Using VASP 6.6.1 and HSE06, we calculated the minimum direct gaps for 11 crystals of space group Pa-3, and the table shows the results. The atomic positions and cell shapes come from an earlier relaxation with PBEsol. The mean atomic mass is not a calculated result. It follows directly from each crystal's formula.

```json
[
  {"crystal": "TiO2", "minimum direct gap (eV)": 3.18, "mean atomic mass (u)": 26.6},
  {"crystal": "FeS2", "minimum direct gap (eV)": 1.86, "mean atomic mass (u)": 40.0},
  {"crystal": "AlN", "minimum direct gap (eV)": 3.49, "mean atomic mass (u)": 20.5},
  {"crystal": "MgF2", "minimum direct gap (eV)": 9.33, "mean atomic mass (u)": 20.8},
  {"crystal": "HfV2O7", "minimum direct gap (eV)": 4.09, "mean atomic mass (u)": 39.2},
  {"crystal": "ZrS2", "minimum direct gap (eV)": 1.19, "mean atomic mass (u)": 51.8},
  {"crystal": "CuBr", "minimum direct gap (eV)": 1.77, "mean atomic mass (u)": 71.7},
  {"crystal": "RuS2", "minimum direct gap (eV)": 1.96, "mean atomic mass (u)": 55.1},
  {"crystal": "PtP2", "minimum direct gap (eV)": 2.21, "mean atomic mass (u)": 85.7},
  {"crystal": "SnO2", "minimum direct gap (eV)": 2.49, "mean atomic mass (u)": 50.2},
  {"crystal": "MgTe2", "minimum direct gap (eV)": 1.78, "mean atomic mass (u)": 93.2}
]
```

MgF2 has the largest minimum direct gap in the table, at 9.33 eV, and ZrS2 the smallest, at 1.19 eV. There is a clear tendency here for a larger minimum direct gap to come with a lower mean atomic mass. Not every crystal fits. PtP2 has a minimum direct gap of 2.21 eV and ZrS2 one of 1.19 eV, so the minimum direct gap of PtP2 is larger. Yet the mean atomic mass of PtP2 is higher: 85.7 u against 51.8 u.